Computed surface energy and mean nearest-neighbour distance in films with (010) faces that contain germanium

The values in this table were calculated, not taken from elsewhere: surface energy and mean nearest-neighbour distance for 14 films with (010) faces that contain germanium, from PET-OMat-S runs in UPET.

| crystal | crystal structure | film | surface energy (J/m²) | mean nearest-neighbour distance (Å) |
|---|---|---|---|---|
| FeNiGe2(010) | Pmn2_1 | 10.9 Å | 1.82 | 2.3824 |
| Ni2SiGe(010) | Pmc2_1 | 16.8 Å | 1.78 | 2.3101 |
| Co2Ge(010) | Pnma | 3.8 Å | 1.53 | 2.4480 |
| HfTiGe2(010) | Amm2 | 7.6 Å | 1.48 | 2.6768 |
| Pt2SiGe(010) | Pmc2_1 | 6.0 Å | 1.44 | 2.3586 |
| TiGe2(010) | Fddd | 4.3 Å | 1.36 | 2.6303 |
| NiPdGe2(010) | Pmc2_1 | 12.0 Å | 1.25 | 2.4290 |
| ZnGeN2(010) | P2_1/c | 9.6 Å | 1.23 | 1.8790 |
| NiPdSiGe(010) | Pmn2_1 | 11.4 Å | 1.19 | 2.3818 |
| PdPtSiGe(010) | P2_1/m | 5.4 Å | 1.12 | 2.4183 |
| NiPtGe2(010) | P2_1/c | 14.8 Å | 0.97 | 2.4278 |
| PdGe(010) | Pnma | 7.2 Å | 0.96 | 2.4895 |
| GeSnO4(010) | Cmmm | 13.1 Å | 0.94 | 1.9565 |
| Ge2SnTe2Se(010) | Cm | 6.3 Å | 0.32 | 2.6772 |

There was no clear trend between the surface energy and the mean nearest-neighbour distance in this set. Similar surface energy did not mean similar mean nearest-neighbour distance here: NiPdGe2(010) and ZnGeN2(010) had 1.25 J/m² and 1.23 J/m², but 2.4290 Å and 1.8790 Å. The smallest mean nearest-neighbour distance belonged to ZnGeN2(010) (1.8790 Å) and the largest mean nearest-neighbour distance to Ge2SnTe2Se(010) (2.6772 Å).